The table below lists the density and mean nearest-neighbour distance of 6 crystals of space group P3_221, all of which I calculated with SevenNet-0 in SevenNet.

<table>
<tr><th>crystal</th><th>density (g/cm³)</th><th>mean nearest-neighbour distance (Å)</th></tr>
<tr><td>TiO2</td><td>2.20</td><td>1.8230</td></tr>
<tr><td>AlPO4</td><td>2.45</td><td>1.5738</td></tr>
<tr><td>GeO2</td><td>4.04</td><td>1.7644</td></tr>
<tr><td>SnO2</td><td>4.72</td><td>1.9700</td></tr>
<tr><td>HgTe</td><td>8.22</td><td>2.7862</td></tr>
<tr><td>SiO2</td><td>2.49</td><td>1.6256</td></tr>
</table>

I see a general tendency for the density to be higher in crystals whose mean nearest-neighbour distance is larger. TiO2 has a larger mean nearest-neighbour distance than SiO2 (1.8230 Å against 1.6256 Å), yet its density is lower: 2.20 g/cm³ against 2.49 g/cm³. I find the largest mean nearest-neighbour distance for HgTe and the smallest for AlPO4, at 2.7862 Å and 1.5738 Å respectively. In the series SiO2 1.6256 Å, GeO2 1.7644 Å, SnO2 1.9700 Å a single element is replaced by the next one down its group each time, and each replacement raises the mean nearest-neighbour distance.